The following 9 crystals of space group R-3c that contain silicon are shown with volume per atom and density. The calculations used PBE and were run in the unnamed code. The mean atomic mass was not calculated with the other values. It is taken from the formula.

```
crystal  mean atomic mass (u)  volume per atom (Å³)  density (g/cm³)
Sr3Si2                  63.81                 38.77              2.7
Sc3Si2                  38.21                 23.54              2.7
Si3Sb2                  65.55                 25.59              4.3
Si3O                    25.06                 12.89              3.2
Mg2Si3                  26.57                 23.80              1.9
Si3Se2                  48.44                 28.65              2.8
Ga2Si3                  44.74                 18.15              4.1
Si2C3                   18.44                  9.49              3.2
Si3C2                   21.66                 11.05              3.3
```

- The volume per atom ranges from 9.49 Å³ for Si2C3 to 38.77 Å³ for Sr3Si2.
- A higher mean atomic mass goes with a larger volume per atom in most cases here.
- One exception is Ga2Si3 against Mg2Si3. Ga2Si3 has the higher mean atomic mass (44.74 u against 26.57 u), but its volume per atom is smaller: 18.15 Å³ against 23.80 Å³.